Overview of films that contain antimony with calculated electron affinity and ionisation energy

We calculate the electron affinity and ionisation energy of 16 films that contain antimony with LDA, using GPAW, and collect the values in the table below. Before these calculations, we relax all crystal structures with PBEsol.

```
crystal             crystal structure                    film  electron affinity (eV)  ionisation energy (eV)
NaSb(001)                      P2_1/c                  11.0 Å                     2.9                    3.69
BaSbBr(010)                      Fdd2                  12.8 Å                     3.6                    3.67
GaInSbN(11-20)                    R3m                   3.9 Å                     3.6                    5.14
GaAlSb2(11-20)                    R3m                   4.3 Å                     3.8                    5.00
Na2Mg2SbAs(110)                  Pmma                   6.7 Å                     3.9                    4.44
In2SbAs(11-20)                    R3m                   4.4 Å                     3.9                    5.14
Ga2In2Sb3As(11-20)                  –  9 Å, As at the surface                     4.0                    5.00
GaIn2Sb3(11-20)                  P3m1                   9.0 Å                     4.0                    4.64
Ga2SbAs(11-20)                    R3m                   4.2 Å                     4.1                    5.23
GaInSb2(11-20)                   P3m1                   8.9 Å                     4.1                    4.98
AlGaSbAs(11-20)                     –  8 Å, Sb at the surface                     4.3                    4.77
InBSb2(11-20)                    P3m1                   8.1 Å                     4.4                    4.50
Ga2BiSb(110)                        –  9 Å, Sb at the surface                     4.4                    4.63
AlSb(110)                 zinc blende                   8.7 Å                     4.4                    5.07
In3SbP2(100)                    I-4m2                   6.5 Å                     4.8                    4.90
GaInSbP(11-20)                    R3m                   6.4 Å                     4.9                    5.10
```

The largest electron affinity belongs to GaInSbP(11-20) (4.9 eV), the smallest to NaSb(001) (2.9 eV). We find no clear link between the ionisation energy and the electron affinity in this set. In2SbAs(11-20) and GaInSbP(11-20) have nearly the same ionisation energy (5.14 eV and 5.10 eV) but clearly different values of the electron affinity (3.9 eV and 4.9 eV).